# Lithium vacancies: calculated outward shift of the neighbours and maximum atomic spin moment

We calculate the outward shift of the neighbours and maximum atomic spin moment of 7 lithium vacancies with PBEsol, using Quantum ESPRESSO, and collect the results in the table below.

| crystal | crystal structure | defect | mean outward shift of neighbours (Å) | max. spin moment of an atom (μB) |
|---|---|---|---|---|
| Li4AgF5 | C2/m | Li vacancy (5-fold site), cell of 29 atoms | 0.15 | 0.21 |
| LiH2N | I-4 | Li vacancy (4-fold site), cell of 31 atoms | 0.13 | 0.06 |
| Li6MgF8 | Fm-3m | Li vacancy, cell of 29 atoms | 0.11 | 0.12 |
| LiNbO3 | R3c | Li vacancy, cell of 39 atoms | 0.11 | 0.10 |
| Li7NbO6 | R3 | Li vacancy (site 3 of 3), cell of 27 atoms | 0.11 | 0.14 |
| LiF | rock salt | Li vacancy, cell of 31 atoms | 0.09 | 0.08 |
| Li3N | P6/mmm | Li vacancy (6-fold site), cell of 31 atoms | −0.21 | 0.29 |

In this table the outward shift of the neighbours does not follow the maximum atomic spin moment in any clear way. The outward shift of the neighbours is largest for the Li vacancy in Li4AgF5, at 0.15 Å, and smallest for the Li vacancy in Li3N, at −0.21 Å.